The effective hole mass and minimum direct gap of crystals that contain molybdenum

For 8 crystals that contain molybdenum, the effective hole mass and minimum direct gap come from calculations with LDA in GPAW 26.7.0. The table collects them. All structures come from an earlier relaxation with r2SCAN+rVV10.

```
crystal,structure,hole mass (mₑ),minimum direct gap (eV)
WMoO6,Pm,1.72,2.4
WMoTe4,Cmm2,1.62,1.0
WMo3Te8,Pmm2,1.50,0.9
W2Mo2Se7S,P3m1,1.21,0.7
MoTeSe,P6_3mc,1.18,1.2
WMo3Se8,Pmm2,0.94,1.2
WMo3S8,Pmm2,0.73,1.5
WMo3O8,Pmm2,0.47,1.3
```

The minimum direct gap is largest for WMoO6 (2.4 eV) and smallest for W2Mo2Se7S (0.7 eV). Across these crystals, the minimum direct gap says little about the effective hole mass.